Here is a table of 8 crystals of space group Amm2 with their lattice parameter a and bulk modulus, all calculated with MEAM in LAMMPS.

| crystal | a (Å) | bulk modulus (GPa) |
|---|---|---|
| Fe4CoNi | 4.041 | 190 |
| Ti3Ni5 | 4.196 | 139 |
| Mg5Al3 | 5.022 | 47 |
| MnCoNi6 | 3.535 | 186 |
| CoCu | 4.140 | 178 |
| MnFe2Co2Ni7 | 3.548 | 190 |
| Co5Pd3 | 4.238 | 278 |
| TiAl4Ni | 3.920 | 127 |

Comparing the bulk modulus with the lattice parameter a across the table, no obvious trend shows up.